This table gathers calculated values of the shear modulus and transverse speed of sound for 12 crystals that contain sodium. All of them come from LDA calculations run in SIESTA.

```
crystal	shear modulus (GPa)	transverse speed of sound (km/s)
CsNa2Bi (Heusler)	11.18	1.484
NaAu2 (cubic Laves)	35.42	1.724
KNaSe (P4/nmm)	11.06	2.038
NaGe2 (CdI2 type)	18.16	2.091
Na4H3I (Pm-3m)	13.73	2.510
NaLi2Sb (P6_3mc)	20.05	2.562
NaBiO3 (R3c)	53.71	2.756
Na3P (P6_3/mmc)	17.76	3.066
Na7LiS4 (P-43m)	18.88	3.123
NaAlGe (half-Heusler)	37.45	3.345
NaCaP (P-62m)	37.04	3.897
NaTaO3 (cubic perovskite)	123.61	4.201
```

Of the crystals in the table, NaTaO3 has the highest transverse speed of sound, at 4.201 km/s, and CsNa2Bi the lowest transverse speed of sound, at 1.484 km/s. Across the table, crystals with a higher shear modulus mostly have a higher transverse speed of sound as well, although the link is not strict. A counterexample appears with NaAu2 and Na3P: with 35.42 GPa against 17.76 GPa, NaAu2 has the higher shear modulus, and still its transverse speed of sound is lower, at 1.724 km/s compared with 3.066 km/s.